A survey of crystals of space group R-3m: computed band gap, mean nearest-neighbour distance and density

Calculations with tblite 0.8.0 at the GFN1-xTB level supply the band gap, mean nearest-neighbour distance and density of the 15 crystals of space group R-3m assembled in the table. Only the mean atomic mass is independent of the calculations, being determined by the formula alone.

| crystal | band gap (eV) | mean nearest-neighbour distance (Å) | density (g/cm³) | mean atomic mass (u) |
|---|---|---|---|---|
| B4PN3 | 2.396 | 1.5146 | 2.2 | 14.53 |
| Si2C3 | 0.000 | 1.7661 | 3.0 | 18.44 |
| BP | 1.295 | 1.8541 | 2.9 | 20.89 |
| ZrSi5N8 | 1.290 | 1.8622 | 4.3 | 24.55 |
| Si5SnN8 | 2.213 | 1.8479 | 4.7 | 26.51 |
| Si5PbN8 | 1.756 | 1.8742 | 5.6 | 32.83 |
| GeC | 1.329 | 1.7960 | 5.4 | 42.32 |
| BAs | 0.991 | 1.8909 | 5.3 | 42.87 |
| Si3Ge2 | 0.369 | 2.4441 | 3.3 | 45.90 |
| Ge3SnC4 | 0.567 | 1.7933 | 6.0 | 48.08 |
| Cu2ICl | 1.004 | 2.6967 | 5.9 | 72.36 |
| Ag2BrCl | 1.786 | 2.8285 | 5.9 | 82.77 |
| CuAg3Br4 | 1.288 | 2.8472 | 6.2 | 88.35 |
| Ag2ICl | 1.503 | 2.9006 | 6.2 | 94.52 |
| CuAg3I4 | 1.589 | 3.0039 | 6.7 | 111.84 |

The highest density in the set belongs to CuAg3I4 (6.7 g/cm³), and the lowest to B4PN3 (2.2 g/cm³). Taken together, the entries show the density growing with the mean atomic mass in most cases, so that a higher mean atomic mass mostly goes with a higher density. A counterexample is provided by Si3Ge2, whose mean atomic mass is higher than that of Si5PbN8 (45.90 u against 32.83 u) while its density is lower (3.3 g/cm³ against 5.6 g/cm³). Since density is the mean atomic mass divided by the volume per atom, the lower density of Si3Ge2 relative to Si5PbN8 despite its heavier atoms is accounted for by their larger volume per atom, 22.771 Å³ against 9.752 Å³.